### Crystals of space group R3m: band gaps

The table lists the calculated band gaps of 13 crystals of space group R3m, obtained with LDA in Elk 10.4.9. The crystal structures were relaxed beforehand with rev-vdW-DF2. Mean atomic masses derive from the formulas, not from the calculations. With LDA, calculated band gaps usually come out smaller than measured ones.

\begin{tabular}{lrr}
\hline
crystal & band gap (eV) & mean atomic mass (u) \\
\hline
WC & 0.000 & 97.9 \\
WSeS & 0.877 & 98.3 \\
GeTe & 0.527 & 100.1 \\
Zn3GeO4 & 0.172 & 41.6 \\
AgBiHN & 0.460 & 83.0 \\
WS2 & 0.942 & 82.7 \\
ReSeS & 0.000 & 99.1 \\
WSe2 & 0.964 & 113.9 \\
ScInAsCl & 1.261 & 67.5 \\
MgSnO3 & 0.000 & 38.2 \\
BN & 3.909 & 12.4 \\
WTe2 & 0.879 & 146.3 \\
GeS & 0.444 & 52.3 \\
\hline
\end{tabular}

Along WS2 0.942 eV, WSe2 0.964 eV, WTe2 0.879 eV, with one element descending its group, the band gap shows no uniform trend. Band gap and mean atomic mass are not clearly related in these crystals.